Mean nearest-neighbour distance and surface energy for a set of films that contain gallium

The following table gives calculated values of mean nearest-neighbour distance and surface energy for 11 films that contain gallium. All values were obtained with PET-OMAD-S in UPET.

| crystal | crystal structure | film | mean nearest-neighbour distance (Å) | surface energy (J/m²) |
|---|---|---|---|---|
| GaBSbN(11-20) | P3m1 | 8.6 Å | 1.791 | 0.2 |
| GaInBi2(11-20) | P3m1 | 7.0 Å | 2.771 | 0.3 |
| GaCuTe2(110) | I-42d | 8.6 Å | 2.536 | 0.4 |
| GaInS3(11-20) | R3c | 6.4 Å | 2.325 | 0.4 |
| GaInSb2(11-20) | P3m1 | 8.9 Å | 2.682 | 0.4 |
| Al3Ga2Sb2As3(010) | Cm | 8.4 Å | 2.487 | 0.6 |
| Ga6Sb2AsP3(100) | C2 | 6.1 Å | 2.398 | 0.6 |
| Al2GaIn3As3P3(010) | Cm | 6.1 Å | 2.414 | 0.8 |
| LiHfGa(11-20) | P-6m2 | 6.6 Å | 2.574 | 1.3 |
| AlGaO3(001) | C2/m | 11.0 Å | 1.844 | 2.1 |
| Ta3Ga2(100) | P4/mbm | 13.7 Å | 2.574 | 2.8 |

Ta3Ga2(100) stands at the upper end of the range, with a surface energy of 2.8 J/m², and GaBSbN(11-20) at the lower end, with 0.2 J/m². The mean nearest-neighbour distance and the surface energy show no discernible correlation here. With a mean nearest-neighbour distance of 2.536 Å, GaCuTe2(110) closely matches Ta3Ga2(100) (2.574 Å), but the surface energy of GaCuTe2(110), 0.4 J/m², is clearly distinct from the 2.8 J/m² of Ta3Ga2(100).